Films with (11-20) faces: band gap and ionisation energy

This brief covers 11 films with (11-20) faces. The band gap and ionisation energy in the table come from my PBEsol calculations in CP2K. All calculations start from structures relaxed with r2SCAN.

| crystal | crystal structure | film | band gap (eV) | ionisation energy (eV) |
|---|---|---|---|---|
| SrCaCu2P2(11-20) | P-3m1 | 4.0 Å | 0.9 | 3.5 |
| Li5NCl2(11-20) | R-3m | 7.2 Å | 1.7 | 3.7 |
| GaInAs2(11-20) | P3m1 | 6.2 Å | 0.9 | 5.3 |
| Al2GaAs2P(11-20) | P3m1 | 5.9 Å | 0.4 | 5.3 |
| Al2In3As3P2(11-20) | R3m | 6.2 Å | 0.6 | 5.4 |
| MgZnO2(11-20) | R3m | 8.1 Å | 1.7 | 5.5 |
| Al5As3P2(11-20) | R3m | 5.9 Å | 0.3 | 5.5 |
| MgCdTe2(11-20) | R3m | 9.2 Å | 1.9 | 5.6 |
| Zn3SeS2(11-20) | P3m1 | 3.9 Å | 2.7 | 6.0 |
| BaMgC2O6(11-20) | R-3m | 5.0 Å | 3.9 | 6.5 |
| TiO2(11-20) | P6_222 | 6.7 Å | 2.7 | 6.9 |

The ionisation energy and the band gap tend to rise together in this table. Compare Al5As3P2(11-20) with Li5NCl2(11-20): Al5As3P2(11-20) has the higher ionisation energy (5.5 eV versus 3.7 eV), but a band gap (0.3 eV) that is smaller than that of Li5NCl2(11-20) (1.7 eV). Likewise, Al2GaAs2P(11-20) and SrCaCu2P2(11-20) do not follow the pattern. The higher ionisation energy belongs to Al2GaAs2P(11-20) (5.3 eV vs. 3.5 eV for SrCaCu2P2(11-20)), while the band gap of Al2GaAs2P(11-20), 0.4 eV, is smaller than that of SrCaCu2P2(11-20), 0.9 eV. Al5As3P2(11-20) and MgCdTe2(11-20) share almost the same ionisation energy, at 5.5 eV and 5.6 eV, but their band gap differs, 0.3 eV for Al5As3P2(11-20) and 1.9 eV for MgCdTe2(11-20).